Calculated maximum atomic spin moment, gap between filled and empty levels and maximum shift of a host atom of point defects in crystals that contain cobalt

The values of maximum atomic spin moment, gap between filled and empty levels and maximum shift of a host atom in this table are calculated, not measured. They come from PBE runs in the unnamed code for 11 point defects in crystals that contain cobalt.

```
crystal     crystal structure                                                                       defect  max. spin moment of an atom (μB)  gap between filled and empty levels (eV)  max. shift of a host atom (Å)
MgCoO2                 Pmn2_1                                          Co-on-Mg antisite, cell of 32 atoms                               2.4                                     0.306                          0.037
LiCoO2                   R-3m  Co-on-Li antisite, +2% biaxial strain in the (0001) plane, cell of 28 atoms                               1.8                                     0.189                          0.055
ZrCoBi           half-Heusler                                          Bi-on-Zr antisite, cell of 48 atoms                               0.2                                     0.044                          0.065
CoCl2                       –                                          Co vacancy, sheet, cell of 35 atoms                               2.6                                     0.037                          0.150
Na2CoSnO4                C2/m                    O vacancy (next to 2 Co, 3 Na and 1 Sn), cell of 31 atoms                               2.5                                     0.405                          0.223
NaCo5O3F5                  Cm                                             H interstitial, cell of 29 atoms                               2.4                                     0.000                          0.265
MgCo2O4                spinel                                                 Co vacancy, cell of 27 atoms                               0.4                                     0.127                          0.296
Ba2CoH6O6              P2_1/c                                    H vacancy (site 3 of 3), cell of 29 atoms                               2.6                                     0.145                          0.515
CoCO3                    R-3c                                                  O vacancy, cell of 39 atoms                               2.5                                     0.366                          0.531
TiCoSb           half-Heusler                                             F interstitial, cell of 25 atoms                               0.6                                     0.223                          0.963
Cs2CoNiCl6              P-3m1                                            Cs interstitial, cell of 31 atoms                               2.4                                     0.000                          1.132
```

No clear link between maximum shift of a host atom and gap between filled and empty levels appears here. The 7 crystals that contain oxygen have a mean gap between filled and empty levels of 0.220 eV. The others have a mean of 0.076 eV.